## Minimum optical phonon frequency, lattice parameter a and band gap of crystals of space group R3

The table lists the minimum optical phonon frequency, lattice parameter a and band gap of 9 crystals of space group R3, calculated with r2SCAN+rVV10 in the unnamed plane-wave code.

| crystal | min. optical phonon at Γ (cm⁻¹) | a (Å) | band gap (eV) |
|---|---|---|---|
| MgHf2ZnO6 | 119 | 5.3050 | 5.12 |
| GaAsP2S6 | 37 | 6.3197 | 0.89 |
| Sn3TeSe5 | 58 | 6.7122 | 0.58 |
| Mo3Te5Se | 97 | 6.1327 | 0.45 |
| GaAsP2Te6 | 30 | 7.0772 | 0.32 |
| PbSb2O6 | 45 | 5.6121 | 1.71 |
| MgZnGe2O6 | 143 | 4.9433 | 3.83 |
| MgZnSn2O6 | 133 | 5.2689 | 2.72 |
| Hf3Te5Se | 58 | 6.8209 | 0.00 |

Most crystals with a larger lattice parameter a show a smaller band gap. MgHf2ZnO6 has a larger lattice parameter a than MgZnGe2O6, 5.3050 Å against 4.9433 Å. Its band gap is nevertheless larger, 5.12 eV against 3.83 eV. The band gap ranges from 0.00 eV for Hf3Te5Se to 5.12 eV for MgHf2ZnO6. A similar lattice parameter a does not imply a similar band gap: MgHf2ZnO6 and MgZnSn2O6 have lattice parameters a of 5.3050 Å and 5.2689 Å but band gaps of 5.12 eV and 2.72 eV.